**Maximum atomic orbital moment and maximum atomic spin moment calculated for crystals of space group Pmmm that contain platinum**

The following table reports calculated maximum atomic orbital moment and maximum atomic spin moment for 8 crystals of space group Pmmm that contain platinum, obtained with PBEsol+SOC in VASP 6.6.1. Prior to these calculations, the crystal structures were relaxed with PBEsol.

| crystal | max. orbital moment of an atom (μB) | max. spin moment of an atom (μB) |
|---|---|---|
| CoPdPtRu | 0.09 | 1.6 |
| Co3Ni7PdPt | 0.10 | 1.7 |
| CoCuPdPt | 0.17 | 1.9 |
| FeCoNiPt | 0.08 | 2.8 |
| Fe3Ni7PdPt | 0.07 | 2.9 |
| FeCoPdPt | 0.09 | 3.0 |
| Mn3Ni7PdPt | 0.03 | 3.3 |
| Mn2PdPt | 0.07 | 3.8 |

For the majority of entries, a crystal whose maximum atomic orbital moment is larger than that of another has a smaller maximum atomic spin moment. This trend is not without exceptions. CoCuPdPt has a larger maximum atomic orbital moment than CoPdPtRu (0.17 μB against 0.09 μB), yet its maximum atomic spin moment is larger (1.9 μB against 1.6 μB).

Separating the 5 crystals that contain cobalt from the rest gives mean values of the maximum atomic orbital moment of 0.11 μB and 0.06 μB, respectively. The largest maximum atomic orbital moment in the table belongs to CoCuPdPt (0.17 μB) and the smallest maximum atomic orbital moment to Mn3Ni7PdPt (0.03 μB).